Fluorine-doped crystals: computed distance to the site's neighbours, change in volume per atom and substitution energy

Collected here are the distance to the site's neighbours, change in volume per atom and substitution energy of 7 fluorine-doped crystals, as obtained from rVV10 calculations in the unnamed plane-wave code.

```
crystal    crystal structure                                                            defect  mean distance to neighbours (Å)  change in volume (%)  substitution energy (eV)
WMoO6                     Pm  F-doped, +3% biaxial strain in the (001) plane, cell of 32 atoms                            2.154                 0.457                    -0.898
CrO3                    Ama2                                         F-doped, cell of 32 atoms                            1.894                 0.041                    -0.058
MoO3                  P2_1/m                                         F-doped, cell of 32 atoms                            2.069                -0.067                    -0.485
TaS2                    R-3m                                         F-doped, cell of 24 atoms                            2.367                -0.626                    -1.828
ReW3SeS7                P3m1                                         F-doped, cell of 36 atoms                            2.332                -1.231                    -0.162
HfSnSe2S2               P3m1                                         F-doped, cell of 24 atoms                            2.378                -1.703                    -1.497
TiMoSe2S2               P3m1                                         F-doped, cell of 24 atoms                            2.298                -1.768                    -0.544
```

In most cases, a crystal with a larger distance to the site's neighbours has a lower substitution energy. Compared with F-doped WMoO6, F-doped ReW3SeS7 has the larger distance to the site's neighbours (2.332 Å against 2.154 Å). Even so, its substitution energy is higher: -0.162 eV against -0.898 eV. F-doped CrO3 has the highest substitution energy in the table, -0.058 eV, and F-doped TaS2 the lowest substitution energy, -1.828 eV.

Energies of the defects are given for atoms exchanged with the pure elements, and the defects themselves are neutral.